Density and band gap of crystals that contain oxygen

For 10 crystals that contain oxygen, the density and band gap were calculated with r2SCAN+rVV10 using VASP. The results are given in the table. The mean atomic mass in the table is determined by the composition alone and is not an output of the calculations.

| crystal | structure | density (g/cm³) | mean atomic mass (u) | band gap (eV) |
|---|---|---|---|---|
| LiO | P6_3/mmc | 2.435 | 11 | 2.7 |
| CO | P2_13 | 1.211 | 14 | 6.3 |
| CuO | P4/nmm | 5.808 | 40 | 0.0 |
| ZrHfO4 | R-3m | 8.587 | 56 | 4.0 |
| YTaO4 | I-4m2 | 6.301 | 56 | 3.0 |
| WO3 | P6/mmm | 6.413 | 58 | 0.9 |
| RbOs2O6 | Fd-3m | 7.188 | 62 | 0.0 |
| CdO | P4/nmm | 8.034 | 64 | 0.0 |
| PtIrO4 | P-3m1 | 10.893 | 75 | 0.0 |
| IrTeO | P3m1 | 11.015 | 112 | 0.0 |

For most pairs of crystals in the table, the one with the higher mean atomic mass has the smaller band gap. An exception is WO3: its mean atomic mass is higher than that of CuO (58 u against 40 u), yet its band gap is larger (0.9 eV against 0.0 eV).